# Computed minimum direct gaps of selected crystals of space group R3m

The table below lists the minimum direct gaps of 9 crystals of space group R3m, calculated with LDA+SOC in GPAW. Each crystal structure was first relaxed with PBE+D3(BJ), and the calculations were then performed on the relaxed structures. Unlike the other columns, the mean atomic mass was not calculated. It is fixed by the formula of each crystal.

```
crystal,minimum direct gap (eV),mean atomic mass (u)
GaS,1.4,50.9
MoS2,1.7,53.4
MoSeS,1.6,69.0
MoSe2,1.4,84.6
Mg2AsI,0.5,62.6
Mg2PI,0.9,51.6
Al2TeSe,1.0,65.1
GaSe,0.5,74.3
WS2,1.6,82.7
```

No clear trend links the minimum direct gap to the mean atomic mass in these results.